**Point defects in crystals that contain ruthenium: maximum shift of a host atom, defect formation energy and outward shift of the neighbours**

The following table contains calculated values of maximum shift of a host atom, defect formation energy and outward shift of the neighbours for 9 point defects in crystals that contain ruthenium. The calculations were carried out in VASP 6.6.1 with r2SCAN.

```
crystal,crystal structure,defect,max. shift of a host atom (Å),defect formation energy (eV),mean outward shift of neighbours (Å)
Zr4Ru2N,Fd-3m,"Zr vacancy (6-fold site), cell of 27 atoms",0.15,3.235,-0.15
IrRuO4,P-42_1m,"O vacancy (next to 2 Ir and 1 Ru), cell of 23 atoms",0.24,3.695,-0.14
TaRu3,Cu3Au type,"Ta vacancy, cell of 31 atoms",0.10,4.598,-0.10
Nb2PtRu,P4/mmm,"Ru-on-Nb antisite, cell of 32 atoms",0.21,-0.120,-0.08
PtRu,P4/mmm,"Pt vacancy, cell of 31 atoms",0.09,2.027,-0.06
Ru4Si3Ge,R3,"Ru-on-Ge antisite, cell of 32 atoms",0.24,2.249,-0.03
TiNbAl2Ru4,P4/mmm,"Ti-on-Al antisite (site 2 of 2), cell of 32 atoms",0.04,-0.068,-0.02
AlRu,CsCl type,"Ru-on-Al antisite, cell of 32 atoms",0.02,3.982,0.00
GaRu,CsCl type,"Ga vacancy, cell of 31 atoms",0.05,2.603,0.00
```

As a rule, crystals with a larger outward shift of the neighbours are seen to have a smaller maximum shift of a host atom, although there are exceptions. Not all crystals follow the trend, as the Ru-on-Ge antisite in Ru4Si3Ge and the Ta vacancy in TaRu3 show. The outward shift of the neighbours is larger for the Ru-on-Ge antisite in Ru4Si3Ge (-0.03 Å versus -0.10 Å), but the maximum shift of a host atom of the Ru-on-Ge antisite in Ru4Si3Ge, 0.24 Å, is larger than that of the Ta vacancy in TaRu3, 0.10 Å. All defects considered here are neutral. Their energies refer to atoms exchanged with the pure elements.